### Debye temperature, elastic constant C11 and elastic constant C12 for a set of crystals that contain aluminium

For 16 crystals that contain aluminium, the table gives Debye temperature, elastic constant C11 and elastic constant C12. The values come from PET-MAD-S 1.6 calculations run in UPET.

```
crystal            elastic Debye temperature (K)  C11 (GPa)  C12 (GPa)
Th3Al2 (P4/mbm)                            169.1     105.18         37
Li2AlInTe4 (I-4)                           178.6      35.76         19
Hf2AlCu (Heusler)                          190.6     175.75         66
AlCuTe2 (R3m)                              226.8      88.58         40
Ti2AlPt (P3m1)                             253.7     144.46        125
AlCuAg (P3m1)                              294.6     151.27         81
AlIn5P6 (P-4m2)                            309.7     117.14         30
Al5Sb3As2 (I-4m2)                          316.9     106.00         22
Al2GaSbAs2 (P3m1)                          319.9     110.08         36
Al5B2As5P2 (R3m)                           467.7     151.37         45
NbAl3 (I4/mmm)                             596.1     216.97        100
LiMgAlF6 (P312)                            659.1     168.14         54
Al2PN (R3m)                                666.8     207.09         60
InAlN2 (R-3m)                              671.3     421.45        154
Al2O3 (R-3c)                              1015.1     473.98        150
AlB2N3 (I-4m2)                            1384.4     670.82         37
```

Crystals with a higher elastic constant C12 mostly have a higher elastic constant C11 as well. Compare Ti2AlPt with AlB2N3. Ti2AlPt has the higher elastic constant C12, 125 GPa against 37 GPa, and still its elastic constant C11 of 144.46 GPa is lower than the 670.82 GPa of AlB2N3. Split by whether they contain arsenic, the crystals differ in mean elastic constant C12: 34 GPa for those 3, 73 GPa for the others. Some of these crystals exist only on paper, and calculations like these cannot show which ones can be made.